**Computed volume per atom and minimum direct gap of crystals that contain lanthanum**

Recorded below are the volume per atom and minimum direct gap of 7 crystals that contain lanthanum. Every value was calculated with LDA using GPAW.

| crystal | structure | volume per atom (Å³) | minimum direct gap (eV) |
|---|---|---|---|
| La2O3 | P-3m1 | 15.583 | 3.818 |
| LaTaSiGeO8 | I-4m2 | 12.014 | 3.228 |
| CaLaTiAlO6 | F-43m | 10.736 | 2.928 |
| LaAlO3 | P-6m2 | 16.052 | 2.160 |
| La2BrNF2 | P-6m2 | 19.863 | 1.613 |
| Ba2LaSbS6 | Fm-3m | 26.520 | 0.332 |
| La2ZrS2N2 | P-6m2 | 19.479 | 0.170 |

The volume per atom and the minimum direct gap broadly run against each other: crystals whose volume per atom is larger mostly have a smaller minimum direct gap. A departure from this is found for La2O3 and CaLaTiAlO6. Although the volume per atom of La2O3 is larger (15.583 Å³ versus 10.736 Å³), its minimum direct gap is larger (3.818 eV versus 2.928 eV). No crystal in the table exceeds Ba2LaSbS6 in volume per atom (26.520 Å³), and none falls below CaLaTiAlO6 (10.736 Å³).